Crystals of two elements: elastic constant C44, elastic constant C12 and Young's modulus

Listed are 15 crystals of two elements with their elastic constant C44, elastic constant C12 and Young's modulus, as calculated with MS2 in GPAW.

```
crystal,structure,C44 (GPa),C12 (GPa),Young's modulus (GPa)
CdSe,wurtzite,13,44.20,39.7
LaS,rock salt,23,24.41,108.5
Mg2Sn,antifluorite,30,29.93,66.3
GeS,rock salt,35,9.73,124.5
InAs,zinc blende,37,45.69,71.3
AlSb,zinc blende,41,42.47,82.1
GaSb,zinc blende,42,39.29,82.5
Mg2Ge,antifluorite,46,24.10,107.8
GaAs,zinc blende,57,53.53,111.4
NbMo,CsCl type,67,141.92,230.3
NiO,rock salt,69,131.15,232.8
ZnO,rock salt,83,152.93,191.1
BP,wurtzite,146,62.04,396.7
NbC,rock salt,178,119.18,536.0
TaC,rock salt,183,129.88,568.4
```

Elastic constant C44 and Young's modulus tend to rise together, a higher elastic constant C44 mostly going with a higher Young's modulus. The tendency does not hold for InAs and LaS: the elastic constant C44 of InAs is higher (37 GPa against 23 GPa), while its Young's modulus is lower (71.3 GPa against 108.5 GPa). The highest elastic constant C44, 183 GPa, belongs to TaC, the lowest, 13 GPa, to CdSe.